### Volume per atom, elastic constant C11, longitudinal speed of sound and shear modulus of elemental crystals

I ran SevenNet-0 calculations in SevenNet 0.13.0 for 10 elemental crystals. The table gives their volume per atom, elastic constant C11, longitudinal speed of sound and shear modulus.

```
crystal  structure  volume per atom (Å³)  C11 (GPa)  longitudinal speed of sound (km/s)  shear modulus (GPa)
C          diamond                 5.693     642.43                                14.7                274.3
Ni             fcc                10.761     292.37                                 6.1                 83.4
Mn             fcc                10.796     277.25                                 6.1                 44.7
As           Pm-3m                20.324     243.09                                 4.8                 48.1
Pd             fcc                15.469     192.31                                 4.4                 44.5
Au             fcc                18.144     143.62                                 2.8                  8.0
Sb           Pm-3m                29.983     122.26                                 3.4                 23.9
Al        P6_3/mmc                16.456     113.03                                 6.3                 22.6
Bi           Pm-3m                35.267     110.32                                 2.7                 20.5
Sn         diamond                36.642      49.97                                 3.1                 11.9
```

For volume per atom, Sn is at the top with 36.642 Å³. C is at the bottom with 5.693 Å³. Crystals with a higher elastic constant C11 mostly have a smaller volume per atom. It is a tendency, not a strict rule. Against this, As has a higher elastic constant C11 than Al (243.09 GPa against 113.03 GPa). Its volume per atom, 20.324 Å³, is larger than that of Al, 16.456 Å³.